**Crystals of space group P6_3/mmc that contain nitrogen: lattice parameter a and density**

We calculated the lattice parameter a and density of 8 crystals of space group P6_3/mmc that contain nitrogen with r2SCAN, using GPAW. The values are collected below.

| crystal | a (Å) | density (g/cm³) |
|---|---|---|
| Zr2InN | 3.289 | 7.415 |
| MgCN2 | 3.260 | 2.462 |
| HfMo2N3 | 2.918 | 10.786 |
| MgWN2 | 2.910 | 10.122 |
| MgMoN2 | 2.909 | 6.382 |
| TaMoN2 | 2.897 | 12.162 |
| Mo2AlN | 2.834 | 7.593 |
| MgCrN2 | 2.782 | 5.052 |

- We see no clear link between the lattice parameter a and the density among these crystals.
- Among the 4 crystals that contain molybdenum, the lattice parameter a averages 2.889 Å. The other crystals average 3.060 Å.
- The lattice parameter a increases step by step down the group: MgCrN2 2.782 Å, MgMoN2 2.909 Å, MgWN2 2.910 Å.
- Close in lattice parameter a (2.918 Å against 2.909 Å), HfMo2N3 and MgMoN2 still differ clearly in density (10.786 g/cm³ against 6.382 g/cm³).